### Crystals of space group P-3m1 and their calculated mean nearest-neighbour distances

Calculations with optB88-vdW in VASP have given us the mean nearest-neighbour distances of 11 crystals of space group P-3m1, which are set out in the table below. Unlike the other columns, the mean atomic mass was not calculated but taken from the formula of each crystal.

| crystal | mean atomic mass (u) | mean nearest-neighbour distance (Å) |
|---|---|---|
| Be2HgP2 | 56 | 2.3457 |
| CaBe2P2 | 24 | 2.3657 |
| HfCu2P2 | 74 | 2.3903 |
| LuYN2 | 73 | 2.4085 |
| Al3Co2 | 40 | 2.4241 |
| ZnPtGe2 | 101 | 2.5962 |
| CaAl2Ge2 | 48 | 2.6459 |
| CdPb2SeS2 | 112 | 2.9095 |
| HgPb2SeS2 | 126 | 2.9273 |
| Pb3SeS2 | 127 | 3.0129 |
| KTlBr2 | 101 | 3.2936 |

On the whole, crystals with a higher mean atomic mass also tend to have a larger mean nearest-neighbour distance, although the trend is not without exceptions. Against this trend, HfCu2P2 combines a higher mean atomic mass than CaAl2Ge2 (74 u versus 48 u) with a mean nearest-neighbour distance that is smaller (2.3903 Å versus 2.6459 Å). The mean nearest-neighbour distance ranges from 2.3457 Å for Be2HgP2 up to 3.2936 Å for KTlBr2.